# Volume per atom and band gap across crystals of space group P3m1

We collect here the volume per atom and band gap of 9 crystals of space group P3m1. PBE+U calculations in SIESTA 5.4.2 provide every value.

```
crystal	volume per atom (Å³)	band gap (eV)
ZrSn3O8	30.67	1.6
ZrTi3O8	26.67	3.6
ZrSi3O8	20.45	4.8
BaSrSnPbO6	18.64	1.4
BaSrVSnO6	15.51	1.8
BaSrMnSnO6	15.27	2.1
Zr2TiPb3O9	14.30	2.8
ZrHfTiPb3O9	14.18	2.8
Hf2TiPb3O9	14.06	2.8
```

The volume per atom and the band gap show no clear relation in this table. The 4 crystals that contain lead have a mean volume per atom of 15.29 Å³, the others one of 21.71 Å³.